VASP 6.6.1 calculations with PBEsol+SOC give the density of states near the Fermi level and maximum atomic spin moment of the 16 crystals that contain cobalt listed here. The underlying crystal structures were obtained by relaxation with r2SCAN.

```
crystal    structure  DOS within 0.2 eV of the Fermi level (states/eV per atom)  max. spin moment of an atom (μB)
CoPtH6           R-3                                                        0.2                              0.84
AlFeCo2      Heusler                                                        0.3                              2.70
MnCo2Ge      Heusler                                                        0.3                              3.01
TaAlCo2      Heusler                                                        0.5                              0.97
CaCoF6          R-3m                                                        0.7                              0.72
Fe2CoSn        F-43m                                                        0.7                              2.71
CoCu7          P-6m2                                                        0.7                              1.12
CoNiS2          R-3m                                                        0.8                              0.58
CoNiSe2         R-3m                                                        0.9                              0.54
FeCo4Ni4      I4/mmm                                                        1.0                              2.63
NbCo6Mo       P4/mmm                                                        1.1                              1.03
MnCo5Ni2      I4/mmm                                                        1.2                              2.86
Fe7Co          Fm-3m                                                        1.2                              2.58
MnCo5Pt2      I4/mmm                                                        1.2                              3.09
CoPt3     Cu3Au type                                                        1.4                              1.90
Co2ReGe      Heusler                                                        1.7                              1.09
```

The maximum atomic spin moment appears unrelated to the density of states near the Fermi level within this set. Extremes of density of states near the Fermi level: Co2ReGe at 1.7 states/eV per atom and CoPtH6 at 0.2 states/eV per atom.